**Point defects in crystals that contain oxygen, maximum shift of a host atom and defect formation energy from calculation**

The table lists the maximum shift of a host atom and defect formation energy of 13 point defects in crystals that contain oxygen, calculated with r2SCAN in GPAW 26.7.0.

| crystal | crystal structure | defect | max. shift of a host atom (Å) | defect formation energy (eV) |
|---|---|---|---|---|
| Si3SnO8 | Cmmm | Si vacancy (site 1 of 2), cell of 23 atoms | 0.26 | 13.964 |
| Si3GeO8 | Cmmm | He interstitial, cell of 25 atoms | 0.26 | 3.162 |
| GeO2 | P4_2/mnm | H interstitial, cell of 25 atoms | 0.22 | 2.309 |
| BaO | rock salt | O vacancy, cell of 31 atoms | 0.11 | 0.685 |
| SiO2 | P2_13 | Si vacancy (site 1 of 2), cell of 23 atoms | 0.52 | 16.577 |
| BiVO4 | I4_1/a | V interstitial, cell of 25 atoms | 0.38 | -0.118 |
| Au2O | Pn-3m | O vacancy, cell of 23 atoms | 0.37 | 0.253 |
| WO3 | ReO3 type | Ar interstitial, cell of 33 atoms | 0.05 | 1.970 |
| ZnCdO2 | P3m1 | O vacancy (next to 3 Cd and 1 Zn), cell of 35 atoms | 0.34 | 2.179 |
| Si2GeO6 | C2 | Ge vacancy, cell of 35 atoms | 0.37 | 13.055 |
| Ta2O5 | Pbam | O vacancy (site 3 of 3), cell of 27 atoms | 0.44 | 6.524 |
| SiGe3O8 | C2 | Ge interstitial, cell of 25 atoms | 1.62 | 2.098 |
| Si2GeSnO8 | Immm | O vacancy (next to 2 Si), cell of 35 atoms | 0.81 | 4.297 |

Defect formation energy and maximum shift of a host atom show no systematic correlation here. The maximum shift of a host atom of the Ge interstitial in SiGe3O8, 1.62 Å, is the maximum of the set. The minimum, 0.05 Å, belongs to the Ar interstitial in WO3.